Maximum zone-centre phonon frequency without LO shift, bulk modulus and volume per atom of crystals of space group Pmm2 that contain tin

The table holds 10 crystals of space group Pmm2 that contain tin. It lists their maximum zone-centre phonon frequency without LO shift, bulk modulus and volume per atom. MACE 0.3.16 was used to compute these with MACE-MPA-0.

```
crystal      max. phonon at Γ, no LO shift (cm⁻¹)  bulk modulus (GPa)  volume per atom (Å³)
Ge4SnPb3                                    168.8                  33                  31.2
Zr3Hf4Sn                                    126.7                  98                  22.6
SrCaSn2O6                                   720.8                 130                  13.8
Ni3Pd3Sn2                                   209.6                 147                  14.8
NiCu4PdSn2                                  198.7                 123                  14.4
Ni3Au3Sn2                                   172.1                 106                  16.4
Cu6Ag6Sn3Sb                                 162.2                  77                  17.2
Cu3Pd3Sn2                                   192.1                 118                  15.6
Cu2AgSn                                     170.8                  87                  16.2
AlAg6Sn                                     183.8                  74                  18.3
```

The bulk modulus mostly falls as the volume per atom grows. A few crystals may break this pattern. An exception: Zr3Hf4Sn has a volume per atom of 22.6 Å³, above the 17.2 Å³ of Cu6Ag6Sn3Sb. Its bulk modulus, 98 GPa, is higher than the 77 GPa of Cu6Ag6Sn3Sb. Split the table by whether the crystals contain palladium. The 3 that do have a mean bulk modulus of 129 GPa. The rest have 86 GPa.